Density of states near the Fermi level and work function across a set of films that contain platinum

In the following table, 10 films that contain platinum are compared by their density of states near the Fermi level and work function. These values come from calculations with PBE in SIESTA. A separate method, LDA, was used to relax the crystal structures before these calculations were made.

```
crystal             crystal structure                     film  DOS within 0.2 eV of the Fermi level (states/eV per atom)  work function (eV)
Zr4ZnPt(100)                     C2/m                   21.4 Å                                                       1.01               3.119
CuPt(10-11)                      R-3m                    9.2 Å                                                       0.72               5.177
Pt2TeSeS2(010)                     Cm                    7.5 Å                                                       0.56               5.071
Al5Ni2Cu2Pt(11-20)               P3m1                    6.0 Å                                                       0.45               4.421
Co3Pd2PtO6(100)                     –   13 Å, O at the surface                                                       0.45               5.130
ZnAl4Pt(100)                        –   9 Å, Al at the surface                                                       0.40               3.861
Co3Pd2PtSeO5(100)                   –  13 Å, Se at the surface                                                       0.39               4.874
PdPtSi2(100)                   Pmn2_1                    7.1 Å                                                       0.37               4.674
Co3Pd2PtSO5(100)                    –   13 Å, S at the surface                                                       0.36               5.093
NiPtSi2(110)                     P4mm                    4.6 Å                                                       0.24               4.847
```

The density of states near the Fermi level ranges from 0.24 states/eV per atom for NiPtSi2(110) up to 1.01 states/eV per atom for Zr4ZnPt(100). In this table, there is no clear relation between the work function and the density of states near the Fermi level.